Here 10 crystals that contain lead appear with their mean nearest-neighbour distance and shear modulus, each computed with PET-OMAD-S using UPET.

\begin{tabular}{lrrr}
\hline
crystal & structure & mean nearest-neighbour distance (Å) & shear modulus (GPa) \\
\hline
SrMo2PbO8 & I-4 & 1.91 & 28.2 \\
BaW2PbO8 & I-4 & 1.94 & 22.1 \\
PbZrO3 & cubic perovskite & 2.24 & 76.2 \\
Si3Ge4Pb & P3m1 & 2.44 & 33.4 \\
Si4Ge6SnPb & C222 & 2.46 & 28.8 \\
Ge3Pb & R3m & 2.53 & 18.6 \\
Mg2Pb & antifluorite & 2.96 & 25.3 \\
SiPb2 & fluorite & 3.02 & 5.5 \\
Sn3PbTe4 & Pm-3m & 3.16 & 21.3 \\
Ca2Pb & antifluorite & 3.26 & 13.5 \\
\hline
\end{tabular}

Of all entries, PbZrO3 reaches the highest shear modulus (76.2 GPa), while SiPb2 stays at the lowest (5.5 GPa). The shear modulus and the mean nearest-neighbour distance largely move in opposite directions. Si4Ge6SnPb breaks the pattern relative to BaW2PbO8. Its shear modulus is higher (28.8 GPa against 22.1 GPa), and still its mean nearest-neighbour distance is larger (2.46 Å against 1.94 Å). Of the crystals, 3 contain oxygen. Their mean shear modulus is 42.2 GPa, compared with 20.9 GPa for the rest.